For 18 crystals of three elements, the elastic constant C44, bulk modulus and elastic constant C33 were calculated with PBEsol, using VASP. The results are gathered in the table below.

```
crystal   structure  C44 (GPa)  bulk modulus (GPa)  C33 (GPa)
AgPO3           R-3         18              144.90      186.6
Al3BiO6          R3         83              187.45      313.6
K2PdBr4      P4/mmm          6               12.27       20.4
Cd4HgSe5        I-4         22               52.22       63.4
Ca4Sb2O      I4/mmm         28               53.46       95.0
ZrTiN2         R-3m        205              275.43      465.6
Cs5Br4Cl       I4/m          3               12.99       30.8
LaGa2N3       P-3m1         56              162.73      345.4
SrCuO2       P4/mmm         54              122.55      174.4
BaSnO3          R-3         35              100.81      123.1
K2Na3Cl5     I4/mmm          8               21.64       50.6
Lu2YF9        P-3m1         25               93.63      323.8
Ca2MgTe3      P-3m1         31               43.45       73.1
TaNbNi2      P4/mmm        113              217.49      307.5
NaHF2          R-3m          6               34.75       98.8
Ca4P2O       I4/mmm         41               66.42      129.9
TiNbSi        P-62m        112              180.72      260.6
MgPbO3          R3c         69              128.11      185.4
```

Crystals with a higher bulk modulus tend to have a higher elastic constant C33 as well. We should not read too much into this tendency. For AgPO3 the bulk modulus is 144.90 GPa and for Lu2YF9 it is 93.63 GPa, so AgPO3 has the higher bulk modulus. Its elastic constant C33, however, is lower, at 186.6 GPa against 323.8 GPa. The bulk modulus ranges from 12.27 GPa for K2PdBr4 to 275.43 GPa for ZrTiN2.